## Table of band gap and effective electron mass for crystals that contain magnesium

For 8 crystals that contain magnesium, the table gives the band gap and effective electron mass as calculated with PBE+D3(BJ). The calculations were run in CP2K. The calculations start from structures that were relaxed earlier with r2SCAN. Unlike the other columns, the mean atomic mass needs no calculation, since it is fixed by the formula alone.

| crystal | structure | mean atomic mass (u) | band gap (eV) | electron mass (mₑ) |
|---|---|---|---|---|
| MgSiO3 | P2_1/c | 20.1 | 4.9 | 0.42 |
| Sr2MgSn2O7 | P-42_1m | 45.7 | 2.5 | 0.40 |
| Sr2MgPb2O7 | P-42_1m | 60.5 | 1.6 | 0.38 |
| Mg3TeSeS | P3m1 | 51.9 | 1.5 | 0.22 |
| MgCd2TeS2 | Cc | 73.5 | 1.2 | 0.14 |
| MgCd2Te2S | Imm2 | 89.4 | 0.9 | 0.11 |
| MgCd2Te3 | Imm2 | 105.3 | 1.1 | 0.09 |
| Mg2ZnCd2HgTe6 | C2 | 108.8 | 0.8 | 0.07 |

- The effective electron mass ranges from 0.07 mₑ for Mg2ZnCd2HgTe6 to 0.42 mₑ for MgSiO3.
- In this table, a larger effective electron mass mostly goes along with a lower mean atomic mass.
- This does not hold for Sr2MgPb2O7 and Mg3TeSeS. Although Sr2MgPb2O7 has the larger effective electron mass of the two (0.38 mₑ against 0.22 mₑ), its mean atomic mass is higher, at 60.5 u against 51.9 u.
- Among the crystals, 5 contain tellurium. Their mean effective electron mass is 0.13 mₑ, compared with 0.40 mₑ for the remaining ones.

Not every crystal considered here is necessarily one that can be made, and calculations like these do not settle the question. Some exist only on paper.